## Defect formation energy, maximum shift of a host atom and density of states near the Fermi level for a set of point defects in crystals that contain antimony

The defect formation energy, maximum shift of a host atom and density of states near the Fermi level in the following table were computed in VASP 6.6.1 with PBE, for 10 point defects in crystals that contain antimony.

| crystal | crystal structure | defect | defect formation energy (eV) | max. shift of a host atom (Å) | DOS within 0.4 eV of the Fermi level (states/eV per atom) |
|---|---|---|---|---|---|
| Pd2BiSb | P-6m2 | Sb vacancy, cell of 31 atoms | 1.640 | 0.17 | 0.51 |
| AuSb2 | Pa-3 | Au-on-Sb antisite, cell of 24 atoms | 0.466 | 0.25 | 0.45 |
| Sr2Pd4SbAs2P | P4mm | As-on-Pd antisite (next to 2 As and 2 P), cell of 30 atoms | 1.695 | 0.48 | 0.42 |
| Ti6GaBSb | P-6 | Ti vacancy (14-fold site), cell of 26 atoms | 3.441 | 0.14 | 0.98 |
| GeSb2Te4 | R-3m | Te-on-Ge antisite, cell of 28 atoms | 0.207 | 0.11 | 0.49 |
| La4Sb3 | I-43d | Sb vacancy, cell of 27 atoms | 1.028 | 0.09 | 1.06 |
| SrHfCu2Sb4 | P4mm | O interstitial, cell of 33 atoms | −1.875 | 0.42 | 0.35 |
| Cu3SbS4 | I-42m | Cu-on-S antisite, cell of 32 atoms | 1.612 | 0.41 | 0.36 |
| TaCoSb | half-Heusler | Co-on-Ta antisite, cell of 24 atoms | −1.126 | 0.14 | 0.79 |
| CaZn2Sb2 | P-3m1 | Sb vacancy, cell of 29 atoms | 1.992 | 0.83 | 0.14 |

- There is a general tendency for the density of states near the Fermi level to fall as the maximum shift of a host atom rises, though not in every case.
- The Ti vacancy in Ti6GaBSb and the Te-on-Ge antisite in GeSb2Te4 go against this. The maximum shift of a host atom of the Ti vacancy in Ti6GaBSb is larger (0.14 Å against 0.11 Å), but its density of states near the Fermi level is higher than that of the Te-on-Ge antisite in GeSb2Te4 (0.98 states/eV per atom against 0.49 states/eV per atom).
- The Sb vacancy in La4Sb3 has the highest density of states near the Fermi level in the table, 1.06 states/eV per atom, and the Sb vacancy in CaZn2Sb2 the lowest, 0.14 states/eV per atom.